## Worked example: estimated Vickers hardness and bulk modulus of crystals of space group R3m

This exercise uses 10 crystals of space group R3m. Their estimated Vickers hardness and bulk modulus come from calculations with MACE-MPA-0 in MACE.

<table>
<tr><th>crystal</th><th>estimated Vickers hardness (GPa)</th><th>bulk modulus (GPa)</th></tr>
<tr><td>GeSnC3</td><td>8</td><td>158.83</td></tr>
<tr><td>Si13Ge</td><td>7</td><td>85.02</td></tr>
<tr><td>Si5Ge9</td><td>6</td><td>75.69</td></tr>
<tr><td>Al8SbP7</td><td>6</td><td>89.05</td></tr>
<tr><td>Si6GeSn</td><td>6</td><td>76.56</td></tr>
<tr><td>Al3B2As3P2</td><td>6</td><td>79.57</td></tr>
<tr><td>Ge4Sn</td><td>4</td><td>62.73</td></tr>
<tr><td>GaInSbAs</td><td>3</td><td>47.57</td></tr>
<tr><td>In7As6P</td><td>3</td><td>54.83</td></tr>
<tr><td>Ga2In5Sb7</td><td>3</td><td>42.70</td></tr>
</table>

There is a trend. A higher bulk modulus tends to go with a higher estimated Vickers hardness. Not every pair follows the trend. Take Al8SbP7 and Si13Ge, with a bulk modulus of 89.05 GPa and 85.02 GPa. The estimated Vickers hardness values are 6 GPa and 7 GPa. So the estimated Vickers hardness of Al8SbP7 is lower, against the trend.

On average, the bulk modulus is 48.37 GPa for the crystals that contain indium, of which there are 3. It is 89.64 GPa for the rest. GeSnC3 has the highest bulk modulus in the table, 158.83 GPa. The lowest bulk modulus belongs to Ga2In5Sb7, with 42.70 GPa.